The mean nearest-neighbour distance, band gap and surface energy shown for the following 10 films that contain aluminium were obtained by calculation, with PBEsol as the method and the unnamed code as the code.

```
crystal           crystal structure    film  mean nearest-neighbour distance (Å)  band gap (eV)  surface energy (J/m²)
ThAlRh(10-10)                 P-62m  18.4 Å                                2.735          0.000                    1.7
TiAlRu2(110)                Heusler   8.5 Å                                2.532          0.000                    2.6
Al2CuRu(110)                 P4/mmm   8.6 Å                                2.531          0.000                    1.9
Al4CuW(110)                    Cmme   4.5 Å                                2.496          0.000                    1.5
Al4SbAsP2(11-20)                R3m  10.0 Å                                2.397          0.338                    0.7
Al2CuAsSe2(100)               I-4m2   9.9 Å                                2.394          0.000                    0.6
AlGa4As3P2(100)               I-4m2   7.9 Å                                2.378          0.992                    0.8
Ta2AlC(11-20)              P6_3/mmc   7.7 Å                                2.279          0.000                    3.1
AlCuO2(10-10)              P6_3/mmc  12.3 Å                                1.852          1.496                    1.1
AlAsN2O(010)                     Cc   8.7 Å                                1.728          2.124                    1.6
```

Among these crystals, ThAlRh(10-10) has the largest mean nearest-neighbour distance (2.735 Å) and AlAsN2O(010) the smallest (1.728 Å). On the whole, the band gap and the mean nearest-neighbour distance move in opposite directions: a larger band gap mostly goes with a smaller mean nearest-neighbour distance. For Al4SbAsP2(11-20) and Ta2AlC(11-20), the relation is reversed. The band gap of Al4SbAsP2(11-20) is larger (0.338 eV against 0.000 eV), but its mean nearest-neighbour distance is larger (2.397 Å against 2.279 Å).